Here we look at 7 films that contain gallium. For each of them the table gives the minimum direct gap and ionisation energy, calculated with PBE+D3(BJ) in VASP 6.6.1. Before these calculations, the structures had been relaxed with another method, PBEsol.

```
crystal          crystal structure    film  minimum direct gap (eV)  ionisation energy (eV)
Al2GaSb2As(100)               Imm2   4.2 Å                     1.57                     5.2
Li2AlGaO4(010)                C2/m   5.7 Å                     3.09                     6.1
GaCuTeS(11-20)                 R3m   7.9 Å                     1.09                     4.8
AlGa2SbAs2(010)               Imm2   8.3 Å                     0.97                     4.8
Ga2InN3(100)                Cmc2_1   5.0 Å                     1.16                     5.9
GaAs(10-10)               wurtzite  13.9 Å                     0.83                     4.8
BaGa2As2(010)               P2_1/c  19.7 Å                     0.90                     3.5
```

Among the crystals in the table, Li2AlGaO4(010) has the largest minimum direct gap (3.09 eV), and GaAs(10-10) has the smallest minimum direct gap (0.83 eV). There is a tendency in the table for the minimum direct gap to be larger where the ionisation energy is higher. We should not read too much into this tendency. For Ga2InN3(100) the ionisation energy is 5.9 eV and for Al2GaSb2As(100) it is 5.2 eV, so Ga2InN3(100) has the higher ionisation energy. Its minimum direct gap, however, is smaller, at 1.16 eV against 1.57 eV. Among the crystals, 3 contain aluminium. Their mean minimum direct gap is 1.88 eV, against 0.99 eV for the other crystals.